**Calculated Poisson's ratio, maximum zone-centre phonon frequency without LO shift and minimum optical phonon frequency of crystals that contain platinum**

Here we compare 11 crystals that contain platinum. For each one the table gives the Poisson's ratio, maximum zone-centre phonon frequency without LO shift and minimum optical phonon frequency. The values come from SevenNet-l3i5 calculations in SevenNet 0.13.0.

| crystal | structure | Poisson's ratio | max. phonon at Γ, no LO shift (cm⁻¹) | min. optical phonon at Γ (cm⁻¹) |
|---|---|---|---|---|
| ThPtSn | half-Heusler | 0.3848 | 137.7 | 96.1 |
| PtW | Pmma | 0.3851 | 182.9 | 45.6 |
| MnPtGe | P6_3/mmc | 0.4394 | 219.2 | −63.9 |
| MnFe2Ni5Pt4 | Pmmm | 0.3414 | 236.3 | 61.7 |
| Mn2Ni5Pt | P4/mmm | 0.3295 | 253.3 | 105.1 |
| CoNiPt2 | P2/m | 0.3622 | 269.0 | 28.1 |
| Fe3Ni7PdPt | Pmmm | 0.3285 | 291.4 | 72.5 |
| CoNiCu3Pt | P4mm | 0.3648 | 296.0 | 76.8 |
| Co3Ni7PdPt | Pmmm | 0.3264 | 301.0 | 85.5 |
| CoPt2Si6 | P-3m1 | 0.4339 | 387.0 | 39.2 |
| LiPtSi | half-Heusler | 0.4486 | 415.9 | 227.9 |

LiPtSi has the highest Poisson's ratio in the table, at 0.4486. Co3Ni7PdPt has the lowest, at 0.3264. The minimum optical phonon frequency neither rises nor falls in any clear way with the Poisson's ratio here. The mean Poisson's ratio is 0.3421 for the 6 crystals that contain nickel and 0.4184 for all others. In this table, a negative frequency marks an imaginary phonon mode. Such a mode means the structure is not stable in this form.